# Computed ionisation energy, electron affinity and minimum direct gap of films that contain aluminium

We calculate the ionisation energy, electron affinity and minimum direct gap of 10 films that contain aluminium with HSE06@PBE in GPAW 26.7.0 and collect the values in the table below. The structures come from a prior relaxation with PBEsol.

```
crystal              crystal structure                    film  ionisation energy (eV)  electron affinity (eV)  minimum direct gap (eV)
Al2CS(11-20)                      P3m1                   3.4 Å                     5.8                    3.11                    3.123
AlInP2(11-20)                      R3m                   4.0 Å                     6.2                    3.43                    2.905
GaAlP2(010)                     Pmc2_1                   6.7 Å                     6.0                    3.44                    2.551
AlGa5P6(010)                        Cm                  17.3 Å                     5.8                    4.11                    2.307
AlGaIn3P5(010)                      Cm                   8.1 Å                     5.8                    3.84                    1.948
AlGaSbAs(11-20)                   P3m1                   8.3 Å                     5.3                    3.76                    1.915
Al2Ga4SbAsP4(11-20)                  –  8 Å, As at the surface                     5.5                    3.94                    1.910
Al2SbP(11-20)                     P3m1                  12.3 Å                     5.1                    3.71                    1.500
AlSb(11-20)                   wurtzite                   6.5 Å                     5.3                    4.31                    1.425
AlGaInAs3(11-20)                  P3m1                   6.2 Å                     5.5                    4.58                    1.224
```

Crystals with a higher ionisation energy mostly have a larger minimum direct gap as well. GaAlP2(010) breaks the pattern relative to Al2CS(11-20). Its ionisation energy is higher (6.0 eV against 5.8 eV), and still its minimum direct gap is smaller (2.551 eV against 3.123 eV). AlGaInAs3(11-20) and AlGaSbAs(11-20) form one more exception. AlGaInAs3(11-20) has the higher ionisation energy, 5.5 eV against 5.3 eV, but the minimum direct gap of AlGaInAs3(11-20), at 1.224 eV, is smaller than the 1.915 eV we find for AlGaSbAs(11-20). AlInP2(11-20) has the highest ionisation energy in the table, 6.2 eV, and Al2SbP(11-20) the lowest, 5.1 eV.